# Computed maximum shift of a host atom and maximum gap near the Fermi level of some point defects in crystals that contain tungsten

Calculations with rVV10 in the unnamed plane-wave code give the maximum shift of a host atom and maximum gap near the Fermi level of the 12 point defects in crystals that contain tungsten collected in the table.

| crystal | crystal structure | defect | max. shift of a host atom (Å) | max. gap near the Fermi level (eV) |
|---|---|---|---|---|
| W3MoSe8 | Imm2 | Se vacancy (site 4 of 4), cell of 23 atoms | 0.08 | 0.34 |
| W3MoTeSe7 | Cm | Se vacancy (site 5 of 7), cell of 23 atoms | 0.13 | 0.46 |
| W2Mo2TeSe7 | Cm | F interstitial, cell of 25 atoms | 0.30 | 0.68 |
| W3MoS8 | P-6m2 | Mo-on-W antisite (site 2 of 2), cell of 36 atoms | 0.01 | 0.83 |
| WMo3Te8 | P-6m2 | Te vacancy (site 2 of 4), cell of 35 atoms | 1.78 | 0.37 |
| W2Mo2Se5S3 | P3m1 | Mo-on-W antisite (site 1 of 2), cell of 36 atoms | 0.01 | 0.61 |
| WMoTe3S | P3m1 | Cu interstitial, cell of 25 atoms | 0.08 | 0.22 |
| W4Se7S | Pm | Se vacancy (site 3 of 7), cell of 23 atoms | 0.10 | 0.38 |
| WTeSe | P6_3mc | Se vacancy, cell of 23 atoms | 0.16 | 0.47 |
| WMo3S8 | Imm2 | S vacancy (site 3 of 4), cell of 23 atoms | 0.04 | 0.27 |
| WMoSe2S2 | P3m1 | Se-on-Mo antisite, −1.5% biaxial strain in the (0001) plane, cell of 24 atoms | 0.24 | 0.23 |
| WSe2 | P6_3/mmc | W-on-Se antisite, cell of 24 atoms | 0.16 | 0.42 |

The maximum gap near the Fermi level and the maximum shift of a host atom of these crystals do not appear to be related in any clear way. The maximum gap near the Fermi level ranges from 0.22 eV for the Cu interstitial in WMoTe3S to 0.83 eV for the Mo-on-W antisite in W3MoS8.